For 11 crystals that contain oxygen, the transverse speed of sound, electronic permittivity, band gap and longitudinal speed of sound were calculated with PBEsol, using VASP. The values are collected below.

```
crystal	structure	transverse speed of sound (km/s)	electronic relative permittivity	band gap (eV)	longitudinal speed of sound (km/s)
TiSiO4	I-4m2	4.9	5.0	2.1	9.45
ScSbO4	Cmmm	4.2	4.6	1.5	7.60
SnSiO4	I4_1md	4.0	4.0	2.4	7.68
HfGeSn2O8	P2/m	3.7	4.6	1.5	6.81
Sr2ScNbO6	Amm2	3.7	4.9	1.6	6.73
LuYAl2O6	R3	3.7	4.0	4.1	6.92
MgGeO2	R-3m	3.7	6.6	0.9	6.84
ZrHfTiSiO8	P2	3.4	4.8	2.7	7.13
Na4SiGeO6	Cm	3.2	2.6	3.3	5.86
Lu2VPO8	I-4m2	3.1	4.0	3.1	6.02
YClO	P4/nmm	2.9	4.4	4.9	5.41
```

Of the crystals in the table, MgGeO2 has the highest electronic permittivity, 6.6, and Na4SiGeO6 the lowest, 2.6. In most cases a crystal whose electronic permittivity is higher than another's has a band gap that is smaller. This does not hold for TiSiO4 against ScSbO4. With 5.0 its electronic permittivity is higher than the 4.6 of ScSbO4, but its band gap is larger: 2.1 eV compared with 1.5 eV. The tendency also breaks for YClO and SnSiO4. The electronic permittivity is higher for YClO (4.4) than for SnSiO4 (4.0), yet the band gap is larger for YClO (4.9 eV) than for SnSiO4 (2.4 eV). A calculation of this type cannot show that a crystal can be made. Several of the crystals here are so far only on paper.